## Volume per atom and density of crystals of space group P-6m2 that contain germanium

Listed here are 8 crystals of space group P-6m2 that contain germanium together with their volume per atom and density, which were obtained from PBE calculations in VASP 6.6.1. Unlike the other columns, the mean atomic mass comes from the formula alone, not from the calculations.

| crystal | mean atomic mass (u) | volume per atom (Å³) | density (g/cm³) |
|---|---|---|---|
| K3Ge | 47 | 53.0 | 1.49 |
| GeSbTe3 | 115 | 38.6 | 4.97 |
| BaCuGe | 91 | 26.7 | 5.66 |
| Ge3SbSe | 84 | 24.5 | 5.67 |
| Ca2Ge3N | 52 | 20.6 | 4.19 |
| SiGe5 | 65 | 18.6 | 5.81 |
| PdGe5 | 78 | 18.5 | 7.01 |
| ZrPd3Ge2 | 93 | 17.9 | 8.59 |

- In most cases, a larger volume per atom goes together with a lower density.
- An exception is BaCuGe: its volume per atom (26.7 Å³) is larger than that of Ca2Ge3N (20.6 Å³), yet its density, 5.66 g/cm³, is higher than that of Ca2Ge3N (4.19 g/cm³).
- Although BaCuGe has the larger volume per atom, it is the denser of the two, because its atoms are heavier on average (91 u against 52 u for Ca2Ge3N). Density is the mean atomic mass divided by the volume per atom, and here the difference in mass outweighs the difference in volume.
- The smallest volume per atom is found for ZrPd3Ge2 (17.9 Å³), the largest volume per atom for K3Ge (53.0 Å³).